**Table of substitution energy, distance to the site's neighbours and maximum gap near the Fermi level for oxygen-doped crystals**

This table holds calculated substitution energy, distance to the site's neighbours and maximum gap near the Fermi level for 20 oxygen-doped crystals. The method is r2SCAN, the program VASP 6.6.1.

| crystal | crystal structure | defect | substitution energy (eV) | mean distance to neighbours (Å) | max. gap near the Fermi level (eV) |
|---|---|---|---|---|---|
| ScAlInN3 | P-3m1 | O-doped, cell of 48 atoms | -2.33 | 2.322 | 1.430 |
| Sc3In2N5 | C2/m | O-doped, cell of 30 atoms | -2.06 | 2.338 | 1.938 |
| SiGe5N8 | Pm | O-doped, cell of 28 atoms | -0.15 | 1.924 | 2.200 |
| ScN | P6_3/mmc | O-doped, cell of 32 atoms | -2.61 | 2.223 | 0.999 |
| Si3N4 | I-43d | O-doped, cell of 28 atoms | 1.29 | 1.817 | 4.325 |
| YN | rock salt | O-doped, cell of 32 atoms | -3.17 | 2.480 | 0.640 |
| Si2GeN4 | Imma | O-doped, cell of 28 atoms | -0.44 | 2.018 | 2.329 |
| Si3Sn3N8 | P-6 | O-doped, cell of 28 atoms | -0.65 | 1.810 | 1.430 |
| SnS2 | – | O-doped, sheet, cell of 36 atoms | -1.49 | 2.158 | 1.887 |
| LiHF2 | R-3m | O-doped, cell of 32 atoms | 4.25 | 1.041 | 7.328 |
| AlBN2 | Pm | O-doped, cell of 32 atoms | -1.14 | 1.676 | 2.092 |
| Si5GeN8 | Cc | O-doped, cell of 28 atoms | 1.45 | 1.816 | 4.208 |
| Al2GaIn3N6 | Cm | O-doped, cell of 24 atoms | -1.86 | 1.824 | 1.152 |
| Zr3Si3N8 | R3 | O-doped, cell of 28 atoms | -1.54 | 1.999 | 2.869 |
| AlIn2N3 | P3m1 | O-doped, cell of 36 atoms | -2.13 | 2.164 | 0.357 |
| Al2GaN3 | C222 | O-doped, cell of 24 atoms | -0.34 | 1.986 | 3.245 |
| Ge3N4 | P31c | O-doped, cell of 28 atoms | -0.17 | 1.915 | 2.105 |
| YScAlInN4 | Cm | O-doped, cell of 32 atoms | -2.15 | 2.341 | 1.811 |
| YSc2N3 | P2/m | O-doped, cell of 24 atoms | -3.01 | 2.356 | 0.468 |
| Sc3Ga2InN6 | Cm | O-doped, cell of 24 atoms | -2.17 | 2.280 | 1.807 |

As a rule, where the substitution energy is higher, the maximum gap near the Fermi level is larger too. O-doped Si3Sn3N8 and O-doped Sc3In2N5 run against this: O-doped Si3Sn3N8 has the higher substitution energy (-0.65 eV against -2.06 eV), yet its maximum gap near the Fermi level is smaller (1.430 eV against 1.938 eV). Averaged over the 3 crystals that contain yttrium, the maximum gap near the Fermi level is 0.973 eV, against 2.453 eV for the others. Of all entries, O-doped LiHF2 has the largest maximum gap near the Fermi level (7.328 eV) and O-doped AlIn2N3 the smallest (0.357 eV). Defect energies are for neutral defects, with atoms exchanged with the pure elements.